### Density, formation energy, density of states near the Fermi level and volume per atom in crystals of space group Fmm2

Listed are 12 crystals of space group Fmm2 with their density, formation energy, density of states near the Fermi level and volume per atom, as calculated with r2SCAN in VASP 6.6.1.

| crystal | density (g/cm³) | formation energy (eV/atom) | DOS within 0.2 eV of the Fermi level (states/eV per atom) | volume per atom (Å³) |
|---|---|---|---|---|
| Al4TeSeS2 | 3.148 | -0.491 | 0.07 | 24.962 |
| ZnAu2GeSe2S2 | 6.869 | -0.251 | 0.04 | 22.784 |
| Nb3W2Mo2 | 11.930 | -0.030 | 0.64 | 16.669 |
| NbWMo | 12.563 | -0.067 | 0.47 | 16.421 |
| Al3Cu2Ag | 5.932 | -0.068 | 0.29 | 14.739 |
| Al3Cu2Pt | 7.942 | -0.342 | 0.32 | 14.047 |
| W2MoSi4Ge2 | 9.532 | -0.198 | 0.09 | 13.960 |
| TaWMoSi6 | 8.433 | -0.366 | 0.26 | 13.768 |
| PtRu7 | 13.631 | 0.015 | 0.85 | 13.744 |
| Al3Cu2Ir | 8.089 | -0.300 | 0.30 | 13.694 |
| Al3Cu2Ru | 6.289 | -0.216 | 0.42 | 13.602 |
| Al3NiCu2 | 5.522 | -0.140 | 0.40 | 13.368 |

- The formation energy broadly follows the density of states near the Fermi level: crystals whose density of states near the Fermi level is higher mostly have a higher formation energy.
- Although the density of states near the Fermi level of Al3Cu2Pt is higher than that of W2MoSi4Ge2 (0.32 states/eV per atom against 0.09 states/eV per atom), its formation energy is lower (-0.342 eV/atom against -0.198 eV/atom).
- The highest density of states near the Fermi level, 0.85 states/eV per atom, belongs to PtRu7, the lowest, 0.04 states/eV per atom, to ZnAu2GeSe2S2.